For this part of the work we calculated the formation energy and net spin moment per atom of 14 crystals that contain iron, using PBEsol as implemented in VASP 6.6.1, and the results are collected in the table below. Calculations of this kind do not show whether all of these crystals can actually be made, and some of them exist only on paper.

| crystal | formation energy (eV/atom) | net moment per atom (μB) |
|---|---|---|
| Fe5Co2 (Fmmm) | 0.0103 | 2.220 |
| FeRu (Cmmm) | 0.3064 | 1.501 |
| RbFeF3 (cubic perovskite) | -2.2624 | 0.000 |
| Fe5Co2 (C2/m) | -0.0046 | 2.269 |
| Fe3Co10Pd (P3m1) | 0.0816 | 1.656 |
| V2FeCuO7 (C2) | -1.8574 | 0.440 |
| Fe2Co3Ni3 (P-4m2) | -0.0396 | 1.472 |
| Fe3Sn (P6_3/mmc) | 0.0095 | 1.641 |
| NaFeSn2O6 (C2/c) | -1.5180 | 0.500 |
| FeNiC2O6 (R-3) | -1.2149 | 0.600 |
| SrLaFe2O6 (R32) | -2.3442 | 0.634 |
| Ti4FeCo3 (Im-3m) | -0.4272 | 0.270 |
| ZnCdFe4O8 (F-43m) | -1.1807 | 1.161 |
| Ga2FeCo (P2_1) | -0.1824 | 0.565 |

As the net spin moment per atom becomes larger, the formation energy generally becomes higher as well, though a few crystals may depart from this pattern. Against this trend, SrLaFe2O6 combines a larger net spin moment per atom than Ti4FeCo3 (0.634 μB versus 0.270 μB) with a formation energy that is lower (-2.3442 eV/atom versus -0.4272 eV/atom).

The comparison of Fe5Co2 (C2/m) with FeRu also runs against the trend, since Fe5Co2 (C2/m) reaches a larger net spin moment per atom (2.269 μB versus 1.501 μB) but its formation energy (-0.0046 eV/atom) is lower than that of FeRu (0.3064 eV/atom). Taking the mean formation energy separately, we obtain -1.6230 eV/atom for the 5 crystals that contain oxygen and -0.2787 eV/atom for all others.